Computed outward shift of the neighbours and defect formation energy of selected arsenic vacancies

The table below lists the outward shift of the neighbours and defect formation energy of 10 arsenic vacancies, as calculated with PBEsol in VASP 6.6.1.

```
crystal	crystal structure	defect	mean outward shift of neighbours (Å)	defect formation energy (eV)
AlGaIn2As4	R3m	As vacancy (next to 3 Al and 1 Ga), cell of 31 atoms	-0.108	3.5
Sc2ZrAs2Se2	Pmmm	As vacancy (6-fold site), cell of 27 atoms	0.033	3.3
AlGa5As4P2	Pm	As vacancy (site 2 of 4), cell of 23 atoms	-0.157	3.0
Ga3Sb2As	I-4m2	As vacancy, cell of 29 atoms	-0.405	2.9
ZrZn4As2P2	P4/mmm	As vacancy (4-fold site), cell of 35 atoms	0.206	2.9
AlGa2InAs4	Pm	As vacancy (next to 2 Al, 1 Ga and 1 In), cell of 31 atoms	-0.150	2.8
B2AsN	Pm	As vacancy (site 1 of 3), cell of 23 atoms	-0.310	2.5
CoAs2	P2_1/c	As vacancy (site 2 of 2), cell of 35 atoms	0.061	2.4
Mo5As4	I4/m	As vacancy, cell of 26 atoms	0.019	2.4
GaIn5As5P	P3m1	As vacancy (site 3 of 5), cell of 35 atoms	-0.364	2.3
```

The largest outward shift of the neighbours in the table belongs to the As vacancy in ZrZn4As2P2 (0.206 Å), the smallest to the As vacancy in Ga3Sb2As (−0.405 Å). No consistent relation between the outward shift of the neighbours and the defect formation energy can be seen in these data. The 5 crystals that contain gallium have a mean outward shift of the neighbours of −0.237 Å, against 0.002 Å for the remaining entries. Only neutral defects are treated, and the energies assume that atoms are exchanged with the pure elements.